For 13 crystals of four elements, the formation energy and mean nearest-neighbour distance were calculated in CP2K at the LDA level and are listed in the table.

```
crystal      structure  formation energy (eV/atom)  mean nearest-neighbour distance (Å)
Al3Ga2InTe6         Cm                     -0.2787                                2.848
Ge6Te3Se2S        C2/m                     -0.1383                                2.772
GaInTeSe         P-6m2                     -0.4133                                2.580
Ga6InSb5P2         R3m                     -0.1384                                2.525
AlIn3As2P2        Cmm2                     -0.2892                                2.457
Ga4Sb2AsP        P-42m                     -0.2153                                2.455
CuSbBr2F2         P4mm                     -1.2701                                2.350
Cu3AsSe3S          R3m                     -0.1766                                2.287
Co3NiSi3Ge          Pm                     -0.4808                                2.245
Y2ScGaN4          P4mm                     -1.6534                                2.147
Ti2Al3N3O4       I-4m2                     -1.7119                                1.900
Al2GaCu3O6        C2/m                     -2.0667                                1.863
Sc2AlB3N6         P3m1                     -0.8473                                1.772
```

The mean nearest-neighbour distance is largest for Al3Ga2InTe6 and smallest for Sc2AlB3N6, with values of 2.848 Å and 1.772 Å. Sorting by formation energy roughly sorts by mean nearest-neighbour distance too: a higher formation energy mostly goes with a larger mean nearest-neighbour distance. Compare Cu3AsSe3S and GaInTeSe: the formation energy of Cu3AsSe3S is higher (-0.1766 eV/atom against -0.4133 eV/atom), while its mean nearest-neighbour distance of 2.287 Å is smaller than the 2.580 Å of GaInTeSe.